Computed densities of states near the Fermi level: crystals that contain niobium

For this exercise we took 13 crystals that contain niobium and calculated their densities of states near the Fermi level with rSCAN, using VASP 6.6.1. The results are in the table. All structures had been relaxed with PBEsol before we ran the calculations described here. We did not calculate the mean atomic mass. It came straight from the formula of each crystal.

| crystal | structure | mean atomic mass (u) | DOS within 0.2 eV of the Fermi level (states/eV per atom) |
|---|---|---|---|
| Nb3Si | Pm-3n | 77 | 1.21 |
| KScNb2O6 | I-42m | 37 | 0.59 |
| Ti3NbSi2Ge2 | Pmmm | 55 | 0.54 |
| NbRuO4 | Cmmm | 43 | 0.54 |
| Nb3Al5 | Pmmm | 52 | 0.46 |
| Nb4AlGa3 | Pmmm | 76 | 0.45 |
| NbW2Mo2 | Fmm2 | 130 | 0.45 |
| TaNb2CN2 | C2 | 68 | 0.43 |
| TaNbC2 | P-6m2 | 74 | 0.42 |
| NbVO4 | Cmmm | 35 | 0.41 |
| HfNb2N3 | P-3m1 | 68 | 0.41 |
| ZrNbVN3 | Imm2 | 46 | 0.40 |
| HfNbRuN3 | P3m1 | 69 | 0.33 |

We also compared the density of states near the Fermi level with the mean atomic mass, but in this table the two showed no clear relation. Of all the crystals, Nb3Si had the highest density of states near the Fermi level (1.21 states/eV per atom), while HfNbRuN3 had the lowest (0.33 states/eV per atom).